Data on net spin moments per atom for crystals of space group R3m

This table contains calculated net spin moments per atom for 8 crystals of space group R3m. Method: vdW-DF-cx. Program: SIESTA 5.4.2. The crystal structures were relaxed beforehand with PBEsol. The mean atomic mass follows directly from the formula of each crystal and is not a result of the calculations.

```
crystal     net moment per atom (μB)  mean atomic mass (u)
Li2Mn3FeO8                     0.274                 25.90
Li2Mn3NiO8                     0.493                 26.10
Li2Mn3CoO8                     0.414                 26.12
Li2Mn3CuO8                     0.571                 26.45
NbCrSiC                        0.109                 46.25
CrAgS2                         0.750                 56.00
CrAgTeSe                       0.750                 91.61
FeNiPdPt                       0.988                104.01
```

Of all entries, FeNiPdPt has the largest net spin moment per atom, 0.988 μB, and NbCrSiC the smallest net spin moment per atom, 0.109 μB. A higher mean atomic mass mostly goes with a larger net spin moment per atom in this set. The tendency does not hold in every case. Compare NbCrSiC and Li2Mn3NiO8: the former has the higher mean atomic mass (46.25 u against 26.10 u), but its net spin moment per atom is smaller (0.109 μB against 0.493 μB).